**Table of electron affinity, minimum direct gap and ionisation energy for films that contain germanium**

The table below lists the electron affinity, minimum direct gap and ionisation energy of 7 films that contain germanium, which I calculated with BLYP in VASP 6.6.1. The structures used here are those obtained from an earlier relaxation with PBE.

| crystal | crystal structure | film | electron affinity (eV) | minimum direct gap (eV) | ionisation energy (eV) |
|---|---|---|---|---|---|
| Si2Ge(001) | C2/c | 16.2 Å, H-capped | 3.53 | 0.766 | 4.3 |
| SiGe5(11-20) | P3m1 | 8.1 Å, H-capped | 3.34 | 1.327 | 4.4 |
| SiGe(010) | Cm | 7.9 Å, H-capped | 3.14 | 1.327 | 4.5 |
| GeSnTeS(010) | Cm | 8.4 Å | 3.63 | 1.080 | 4.5 |
| Ge3N4(0001) | P6_3/m | 6.2 Å | 5.06 | 0.997 | 6.1 |
| In2Ge2O7(110) | C2/m | 15.9 Å | 5.80 | 1.627 | 7.3 |
| HfGeO4(100) | Cmmm | 16.5 Å | 6.69 | 0.941 | 7.6 |

Within this set, the minimum direct gap and the electron affinity vary without any evident connection.